## Table of formation energy, mean nearest-neighbour distance and effective electron mass for crystals that contain carbon

The formation energy, mean nearest-neighbour distance and effective electron mass shown here for 10 crystals that contain carbon come from PBEsol calculations run in VASP 6.6.1.

| crystal | structure | formation energy (eV/atom) | mean nearest-neighbour distance (Å) | electron mass (mₑ) |
|---|---|---|---|---|
| NaAsCO | R3m | −0.3341 | 1.77 | 0.643 |
| Si3PbC4 | P3m1 | 0.3577 | 1.91 | 0.341 |
| Ca5Mg3C16 | Fmmm | 0.2643 | 1.62 | 0.475 |
| Na2MgC2O6 | R-3 | −1.9640 | 1.55 | 1.166 |
| TiSi2C3 | Cmc2_1 | −0.1523 | 1.90 | 0.527 |
| CsCNO | Pnma | −1.0049 | 1.68 | 0.575 |
| ZrSi4C5 | R3m | −0.1166 | 1.92 | 0.312 |
| Li3AgC2O6 | P1 | −1.6335 | 1.52 | 1.166 |
| BeSiCO | Amm2 | −0.9976 | 1.74 | 0.291 |
| HfTiSi2C4 | P3m1 | −0.0515 | 1.95 | 0.552 |

There is a general tendency here: the mean nearest-neighbour distance is mostly larger where the formation energy is higher. Compare Ca5Mg3C16 with NaAsCO. Although the formation energy of Ca5Mg3C16 is higher (0.2643 eV/atom against −0.3341 eV/atom), its mean nearest-neighbour distance is smaller, at 1.62 Å against 1.77 Å. Si3PbC4 breaks the pattern too when set against HfTiSi2C4. Its formation energy is higher (0.3577 eV/atom compared with −0.0515 eV/atom), but the mean nearest-neighbour distance of Si3PbC4 (1.91 Å) is smaller than that of HfTiSi2C4 (1.95 Å). For the 5 crystals that contain oxygen, the mean formation energy comes to −1.1868 eV/atom. The remaining crystals average 0.0603 eV/atom. Si3PbC4 comes out on top for formation energy with 0.3577 eV/atom, while Na2MgC2O6 sits at the bottom with −1.9640 eV/atom.